Calculated values of mean nearest-neighbour distance, density and density of states near the Fermi level are reported here for 18 crystals of four elements. They were obtained with VASP at the vdW-DF-cx level.

| crystal | mean nearest-neighbour distance (Å) | density (g/cm³) | DOS within 0.2 eV of the Fermi level (states/eV per atom) |
|---|---|---|---|
| Li2PbBiSb (P4mm) | 2.94 | 6.46 | 0.4 |
| Li2PbBiP (P4mm) | 2.69 | 6.29 | 0.4 |
| NiPdPtRu (Pmmm) | 2.67 | 14.22 | 1.5 |
| NiPtIrRu (Pmmm) | 2.66 | 16.93 | 1.6 |
| NiPtRhRu (Pmmm) | 2.64 | 14.36 | 1.7 |
| TaMnAlRu (F-43m) | 2.62 | 10.92 | 0.9 |
| AlGa3Bi2As2 (Cmm2) | 2.56 | 6.11 | 0.0 |
| FeCoNiPt (Pmmm) | 2.55 | 12.75 | 0.7 |
| FeCoNiPd (Pmmm) | 2.53 | 9.81 | 0.7 |
| MnCo3Ni3Pt (P-4m2) | 2.49 | 11.13 | 1.5 |
| MnCoRuSi (F-43m) | 2.48 | 8.55 | 0.5 |
| Co3Ni3CuPt (P-4m2) | 2.48 | 11.31 | 1.2 |
| FeCo3Ni3Pt (P-4m2) | 2.47 | 11.17 | 1.2 |
| MnFeCoNi (Pmmm) | 2.45 | 9.10 | 1.4 |
| Li2PbBiN (P4mm) | 2.36 | 7.68 | 0.1 |
| Zr2Hf2CN3 (R-3m) | 2.26 | 10.35 | 0.3 |
| Zr2Ti2CN3 (R-3m) | 2.20 | 6.33 | 0.3 |
| HfNbV2N4 (P-6m2) | 2.11 | 9.18 | 0.3 |

The values of density of states near the Fermi level span the interval between 0.0 states/eV per atom, for AlGa3Bi2As2, and 1.7 states/eV per atom, for NiPtRhRu. There is a broad tendency for the density to increase with the density of states near the Fermi level: entries with a higher density of states near the Fermi level mostly show a higher density. A comparison of MnFeCoNi and FeCoNiPt runs against this tendency. MnFeCoNi has the higher density of states near the Fermi level of the two (1.4 states/eV per atom against 0.7 states/eV per atom), while its density (9.10 g/cm³) is lower than that of FeCoNiPt (12.75 g/cm³).

It should be borne in mind that these calculations give no indication of whether every crystal listed can be synthesised. Some are known only as hypothetical structures.